### The density and mean nearest-neighbour distance of crystals that contain carbon

Calculated with MACE-MPA-0 in MACE 0.3.16, the density and mean nearest-neighbour distance of 7 crystals that contain carbon are set out below. Mean atomic masses are taken from the formulae and do not come from the calculations.

| crystal | mean atomic mass (u) | density (g/cm³) | mean nearest-neighbour distance (Å) |
|---|---|---|---|
| W2C (P-31m) | 126.56 | 16.490 | 2.127 |
| HfNbAlC (P6_3mc) | 77.60 | 8.166 | 2.392 |
| Hf3V3Al6C10 (P-3m1) | 44.10 | 6.593 | 2.075 |
| Fe3C (Pnma) | 44.89 | 7.818 | 1.978 |
| Mo2C (P-31m) | 67.97 | 9.071 | 2.107 |
| AlW3C2 (P6_3/mmc) | 100.42 | 13.612 | 2.235 |
| Gd2C (R-3m) | 108.84 | 7.626 | 2.496 |

Crystals with a larger mean nearest-neighbour distance tend to have a higher mean atomic mass as well. One departure from the tendency involves HfNbAlC and W2C. Although HfNbAlC has the larger mean nearest-neighbour distance of the two, at 2.392 Å against 2.127 Å, its mean atomic mass of 77.60 u is lower than the 126.56 u of W2C. Of the crystals listed, Gd2C has the largest mean nearest-neighbour distance (2.496 Å) and Fe3C the smallest mean nearest-neighbour distance (1.978 Å). A nearly identical mean nearest-neighbour distance need not mean a similar mean atomic mass, as W2C (2.127 Å, 126.56 u) and Mo2C (2.107 Å, 67.97 u) show.